The band gap and electron affinity of films with (11-20) faces

Using CP2K at the PBE+D3(BJ) level, the band gap and electron affinity were worked out for 9 films with (11-20) faces, as the table shows. Before these calculations, the crystal structures had been relaxed with PBEsol.

```
crystal            crystal structure             film  band gap (eV)  electron affinity (eV)
Ga4InSbAs4(11-20)                R3m            6.2 Å          0.208                    4.54
GaIn2N3(11-20)                  P3m1            6.8 Å          0.771                    4.53
GaCuO2(11-20)               P6_3/mmc            5.9 Å          0.676                    4.11
ZnSiCS(11-20)                    R3m            8.2 Å          0.780                    3.95
In5Sb2As3(11-20)                 R3m            4.4 Å          1.343                    3.62
In2SbAs(11-20)                   R3m            4.5 Å          1.295                    3.55
AlBiO3(11-20)                    R-3            7.6 Å          2.530                    3.46
ZnCdHgTe3(11-20)                P3m1            4.5 Å          2.119                    3.07
SiC(11-20)                  wurtzite  6.2 Å, H-capped          3.474                    1.82
```

At one end of the range was Ga4InSbAs4(11-20), with an electron affinity of 4.54 eV. At the other was SiC(11-20), with 1.82 eV. Where the electron affinity was larger, the band gap was usually smaller.

A counterexample came from GaIn2N3(11-20) and GaCuO2(11-20): with 4.53 eV the electron affinity of GaIn2N3(11-20) was larger than the 4.11 eV of GaCuO2(11-20), but its band gap of 0.771 eV was larger than 0.676 eV. For the 3 crystals that contain gallium, the average electron affinity was 4.39 eV. The remaining crystals averaged 3.25 eV.